Crystals that contain vanadium: band gaps

The table lists the band gaps of 10 crystals that contain vanadium, calculated with HSEsol in VASP. Prior to these calculations, the crystal structures were relaxed with r2SCAN. The column of mean atomic masses follows from the formulas and requires no calculation of the crystals.

| crystal | structure | mean atomic mass (u) | band gap (eV) |
|---|---|---|---|
| Nb2VSnO8 | Imm2 | 40.3 | 0.000 |
| VWO4 | Pnc2 | 49.8 | 0.000 |
| Nb3VO8 | Immm | 38.1 | 0.000 |
| Nb2VWO8 | Cmm2 | 45.7 | 0.000 |
| Sr2TiVO6 | P4/mmm | 37.0 | 0.000 |
| VGaO4 | Cmmm | 30.8 | 1.693 |
| VInO3 | R3c | 42.8 | 1.868 |
| TiV3O8 | Pm | 27.4 | 2.030 |
| NbV3O10 | Pm | 29.0 | 2.401 |
| YV2AlO8 | I-4 | 28.8 | 3.514 |

For most pairs of crystals in the table, the one with the larger band gap has the lower mean atomic mass. An exception is VInO3: its band gap is larger than that of Sr2TiVO6 (1.868 eV against 0.000 eV), yet its mean atomic mass is higher (42.8 u against 37.0 u). The calculations give no information on the synthesizability of all of these crystals. Several exist only as computed structures.